Below are the density, transverse speed of sound and longitudinal speed of sound of 10 crystals that contain titanium. They come from SevenNet-0 calculations in SevenNet.

```
crystal	density (g/cm³)	transverse speed of sound (km/s)	longitudinal speed of sound (km/s)
TiSn3Te8 (R-3m)	5.87	0.7	1.65
KTiTlF6 (P3m1)	4.48	1.3	2.80
HfTiCu3 (P2_1/m)	9.28	1.7	4.27
Hf2TiSnC2O2 (Pm)	8.29	2.0	4.26
HfTi2Pb3O9 (Cmm2)	8.35	2.2	3.88
TiMo (Cmmm)	7.44	2.2	5.48
HfTiRuN3 (Imm2)	9.36	2.4	5.70
Ba2TiPbO6 (Amm2)	6.79	2.9	4.88
ZrHfTiNbSi4 (Pm)	6.62	3.0	5.92
Ti4CrN5 (Immm)	5.45	4.5	8.81
```

The density is highest for HfTiRuN3, at 9.36 g/cm³, and lowest for KTiTlF6, at 4.48 g/cm³. Longitudinal speed of sound and density vary without a clear pattern across the table. The mean density is 8.38 g/cm³ among the 5 crystals that contain hafnium and 6.01 g/cm³ among the remaining ones.